**Values of volume per atom and bulk modulus in a set of crystals of two elements**

For 8 crystals of two elements, the volume per atom and bulk modulus were calculated with PET-OMAD-S using UPET, and the results are collected below.

| crystal | structure | volume per atom (Å³) | bulk modulus (GPa) |
|---|---|---|---|
| CsH | rock salt | 30.6 | 9 |
| HgTe | NiAs type | 27.5 | 52 |
| WSe3 | P2_1/c | 22.1 | 57 |
| MgAg2 | Immm | 17.2 | 82 |
| Pd5Pt3 | R-3m | 14.7 | 232 |
| PdPt3 | Cu3Au type | 14.8 | 254 |
| IrMo | Pmma | 14.5 | 306 |
| CoB | Pnma | 7.5 | 319 |

The volume per atom is largest for CsH, at 30.6 Å³, and smallest for CoB, at 7.5 Å³. In most cases, the higher the bulk modulus, the smaller the volume per atom. Exceptions exist. One is PdPt3, whose bulk modulus of 254 GPa is higher than the 232 GPa of Pd5Pt3, while its volume per atom of 14.8 Å³ is larger than the 14.7 Å³ of Pd5Pt3.